This exercise uses calculated data for 11 films with (10-10) faces. The table gives surface energy and mean nearest-neighbour distance, obtained with SevenNet-0 in SevenNet.

```
crystal       crystal structure    film  surface energy (J/m²)  mean nearest-neighbour distance (Å)
AgAu(10-10)                R-3m   4.2 Å                   0.82                                2.851
MnBi(10-10)           NiAs type  11.2 Å                   0.62                                2.842
PtBi(10-10)           NiAs type   7.6 Å                   0.44                                2.827
PtPb(10-10)           NiAs type   7.5 Å                   0.49                                2.820
CuPt(10-10)                R-3m   6.3 Å                   1.78                                2.583
ZrMoP(10-10)              P-62m   6.0 Å                   1.89                                2.537
TiSe(10-10)           NiAs type   8.7 Å                   0.48                                2.518
Co(10-10)                   hcp  12.8 Å                   2.02                                2.460
Re2N(10-10)            P6_3/mmc   7.4 Å                   1.47                                2.115
TiC(10-10)             P6_3/mmc  12.4 Å                   2.06                                2.080
WB3(10-10)                 R-3m   7.5 Å                   2.88                                1.851
```

Look at the column for the mean nearest-neighbour distance. Its largest entry, 2.851 Å, is that of AgAu(10-10). Its smallest entry, 1.851 Å, is that of WB3(10-10). Next we compare the mean nearest-neighbour distance with the surface energy. Crystals with a larger mean nearest-neighbour distance mostly have a lower surface energy. An example against the trend is AgAu(10-10) compared with TiSe(10-10). With 2.851 Å against 2.518 Å, AgAu(10-10) has the larger mean nearest-neighbour distance. Its surface energy, however, is higher: 0.82 J/m² against 0.48 J/m². Two crystals can match in the mean nearest-neighbour distance and still differ in the surface energy. For ZrMoP(10-10) and TiSe(10-10) the mean nearest-neighbour distances are 2.537 Å and 2.518 Å. The surface energies are 1.89 J/m² and 0.48 J/m².